### Refractive index at 193 nm, extinction coefficient at 589 nm, band gap and reflectance at 589 nm in a set of crystals that contain sulfur

The following table holds calculated values. It gives the refractive index at 193 nm, extinction coefficient at 589 nm, band gap and reflectance at 589 nm for 6 crystals that contain sulfur. The calculations used SCAN+rVV10 in VASP. All structures had already been relaxed with r2SCAN. This is a different method from the one used for the values.

| crystal | structure | refractive index at 193 nm | extinction coefficient at 589 nm | band gap (eV) | reflectance at 589 nm (%) |
|---|---|---|---|---|---|
| CaAu2SiS4 | I222 | 2.155 | 0.02 | 1.39 | 22.7 |
| Ca2AgAu3Si2S8 | P2 | 2.187 | 0.03 | 1.23 | 22.4 |
| Ca2Ag3AuSi2S8 | P2 | 2.158 | 0.06 | 1.47 | 22.2 |
| CaAg2SiS4 | I222 | 2.220 | 0.03 | 0.82 | 22.1 |
| CaAgAuSiS4 | C2 | 2.210 | 0.04 | 1.02 | 22.0 |
| CuCSN | P6_3mc | 1.617 | 0.00 | 2.16 | 17.5 |

No crystal in the table has a refractive index at 193 nm above that of CaAg2SiS4, which is 2.220. None has a refractive index at 193 nm below that of CuCSN, which is 1.617. The table shows a tendency. The refractive index at 193 nm mostly falls as the band gap grows. Ca2Ag3AuSi2S8 and CaAu2SiS4 go against this tendency. The band gap of Ca2Ag3AuSi2S8 is larger, at 1.47 eV against 1.39 eV. Yet its refractive index at 193 nm is higher, at 2.158 against 2.155.